**Calculated bulk modulus, density and volume per atom across crystals that contain indium**

For 8 crystals that contain indium, the bulk modulus, density and volume per atom listed here were calculated with r2SCAN, using the unnamed plane-wave code.

```
crystal	structure	bulk modulus (GPa)	density (g/cm³)	volume per atom (Å³)
GaIn6Sb7	R3	44.28	5.6	34.2
In2BiAs	P-4m2	44.79	6.4	33.3
AlInSbAs	P3m1	56.39	4.9	28.9
InAs	zinc blende	57.56	5.5	28.5
GaIn6As7	R3	59.42	5.5	27.6
AlIn2AsP2	Cm	71.12	4.4	24.7
GaIn2AsP2	Cm	69.35	4.9	24.6
In2Ag2S3O	Pm	51.24	5.7	20.3
```

As a rule, the density tends to be lower where the bulk modulus is higher. For GaIn6As7, the bulk modulus of 59.42 GPa exceeds the 56.39 GPa of AlInSbAs, yet its density is higher, 5.5 g/cm³ against 4.9 g/cm³, contrary to the trend. With 71.12 GPa, AlIn2AsP2 has the highest bulk modulus in the table, and GaIn6Sb7 has the lowest, at 44.28 GPa.